This table gathers calculated density of states near the Fermi level, surface energy and work function for 10 films with (110) faces. The calculations were done in VASP 6.6.1 with PBE.

```
crystal       crystal structure    film  DOS within 0.2 eV of the Fermi level (states/eV per atom)  surface energy (J/m²)  work function (eV)
Ba2InBi(110)               Amm2   5.4 Å                                                       0.75                    0.4               2.890
Ti2Nb5(110)                C2/m   4.5 Å                                                       1.51                    2.1               4.118
HfTi3(110)               P4/mmm   6.4 Å                                                       2.16                    1.6               3.968
Ni4Mo(110)                 I4/m   8.1 Å                                                       1.32                    2.5               4.553
YInAg(110)                 I4mm  12.4 Å                                                       0.70                    0.7               3.508
Li2PtSb(110)              F-43m   9.0 Å                                                       0.31                    0.6               4.005
Ni3Se4(110)                C2/m   6.9 Å                                                       0.53                    0.4               4.993
Fe4Ni(110)                 I4/m   4.5 Å                                                       1.30                    2.6               4.029
Mo(110)                     bcc   8.9 Å                                                       0.97                    2.8               4.607
CoMo2S4(110)               C2/m   9.2 Å                                                       0.62                    0.8               4.864
```

The largest work function belongs to Ni3Se4(110) (4.993 eV). The smallest work function belongs to Ba2InBi(110) (2.890 eV). Sorting by surface energy leaves the work function without a clear pattern.